### Calculated mean nearest-neighbour distance and surface energy of films with (0001) faces

In this example, 12 films with (0001) faces are compared. Their mean nearest-neighbour distance and surface energy were calculated with PET-MAD-S 1.6+D3(BJ), using UPET.

\begin{tabular}{lrrrr}
\hline
crystal & crystal structure & film & mean nearest-neighbour distance (Å) & surface energy (J/m²) \\
\hline
B6P(0001) & R-3m & 7.9 Å & 1.722 & 3.4 \\
Si3N4(0001) & P6\_3/m & 4.4 Å & 1.659 & 3.3 \\
WSi2(0001) & P6\_222 & 4.4 Å & 2.515 & 2.5 \\
Ge3N4(0001) & P6\_3/m & 4.6 Å & 1.778 & 2.5 \\
Al2O3(0001) & R-3c & 4.4 Å & 1.733 & 2.2 \\
Rh2O3(0001) & R-3c & 6.9 Å & 1.960 & 2.0 \\
AlGaO3(0001) & R-3 & 17.7 Å & 1.859 & 1.5 \\
Ga2O3(0001) & R-3c & 6.7 Å & 1.858 & 1.4 \\
MoSn2(0001) & P6\_222 & 12.3 Å & 2.793 & 1.4 \\
Sc2O3(0001) & P-3m1 & 11.1 Å & 2.103 & 0.9 \\
LuF3(0001) & P-3c1 & 3.4 Å & 2.225 & 0.7 \\
In2S3(0001) & R-3c & 11.6 Å & 2.553 & 0.3 \\
\hline
\end{tabular}

The lowest surface energy in this set, 0.3 J/m², belongs to In2S3(0001), and the highest surface energy, 3.4 J/m², belongs to B6P(0001). In general, the surface energy tends to be lower where the mean nearest-neighbour distance is larger. This is a tendency, not a strict rule. An exception to this tendency is formed by WSi2(0001) and Ga2O3(0001). The mean nearest-neighbour distance of WSi2(0001) is larger (2.515 Å against 1.858 Å), yet its surface energy (2.5 J/m²) is higher than that of Ga2O3(0001) (1.4 J/m²). A further exception is found for MoSn2(0001) and LuF3(0001). The larger mean nearest-neighbour distance is held by MoSn2(0001) (2.793 Å against 2.225 Å), yet its surface energy is higher: 1.4 J/m² compared with 0.7 J/m² for LuF3(0001).